### Elastic constant C44, elastic constant C11, Young's modulus and mean nearest-neighbour distance of crystals with the rock-salt structure

For this exercise I calculated the elastic constant C44, elastic constant C11, Young's modulus and mean nearest-neighbour distance of 9 crystals with the rock-salt structure with r2SCAN, running VASP, and collected the results in the table below.

| crystal | C44 (GPa) | C11 (GPa) | Young's modulus (GPa) | mean nearest-neighbour distance (Å) |
|---|---|---|---|---|
| SnSb | 21 | 128.5 | 77.70 | 3.067 |
| AgCl | 5 | 70.3 | 23.11 | 2.771 |
| TiGe | 14 | 253.0 | 95.59 | 2.588 |
| SiC | 380 | 433.8 | 562.59 | 2.015 |
| LiF | 80 | 162.7 | 164.49 | 1.994 |
| HgSe | 20 | 88.2 | 50.79 | 2.875 |
| LiCl | 26 | 64.6 | 59.20 | 2.546 |
| GeSn | 13 | 144.3 | 66.68 | 2.868 |
| CsI | 2 | 24.3 | 11.34 | 3.896 |

Of all entries, CsI has the largest mean nearest-neighbour distance, at 3.896 Å, and LiF the smallest, at 1.994 Å. Crystals with a larger mean nearest-neighbour distance mostly have a lower elastic constant C44. Among the exceptions I count SnSb and AgCl. Here the crystal with the larger mean nearest-neighbour distance, SnSb (3.067 Å against 2.771 Å), has the higher elastic constant C44 (21 GPa against 5 GPa).